Crystals that contain gallium: effective hole mass and minimum direct gap

For 19 crystals that contain gallium, effective hole mass and minimum direct gap were computed at the rSCAN level with GPAW, as listed below. Structures were relaxed beforehand with PBEsol.

| crystal | structure | hole mass (mₑ) | minimum direct gap (eV) |
|---|---|---|---|
| Ga2O3 | R-3c | 1.373 | 3.626 |
| AlGa2BN4 | P-42m | 0.610 | 3.518 |
| GaAlN2 | R3m | 0.523 | 3.361 |
| GaAlN2 | C2 | 0.495 | 2.731 |
| Al2GaInN4 | P-42m | 0.528 | 2.446 |
| YGa4BN6 | P3m1 | 1.128 | 2.165 |
| GaInS2 | Pmn2_1 | 0.466 | 2.143 |
| AlGa2AsP2 | P3m1 | 0.255 | 1.967 |
| Al3Ga3AsP5 | P3m1 | 0.365 | 1.819 |
| AlGa2As2P | I-4m2 | 0.205 | 1.819 |
| TaGaC2 | P6_3mc | 0.979 | 1.409 |
| GaInTeS | Pmn2_1 | 0.364 | 1.357 |
| GaIn3P4 | P-43m | 0.196 | 1.290 |
| Ga8AsP7 | Cm | 0.228 | 1.180 |
| Ga3In2N5 | C2 | 0.293 | 1.123 |
| AlGaInAs3 | Imm2 | 0.146 | 0.973 |
| AlGa2Sb2P | I-4m2 | 0.154 | 0.958 |
| Al2GaP2N | I-4m2 | 0.326 | 0.799 |
| AlGaSbAs | P3m1 | 0.171 | 0.704 |

Crystals with a larger effective hole mass mostly have a larger minimum direct gap as well. Counterexample: Al2GaP2N, effective hole mass 0.326 mₑ, minimum direct gap 0.799 eV, against GaIn3P4, effective hole mass 0.196 mₑ, minimum direct gap 1.290 eV. The effective hole mass is larger for Al2GaP2N, the minimum direct gap smaller.

For the remaining entries the mean effective hole mass is 0.572 mₑ, against 0.228 mₑ for the 6 that contain arsenic. The effective hole mass is largest for Ga2O3 at 1.373 mₑ and smallest for AlGaInAs3 at 0.146 mₑ. Calculations of this kind do not show whether all of these crystals can be made. Some of them exist only on paper.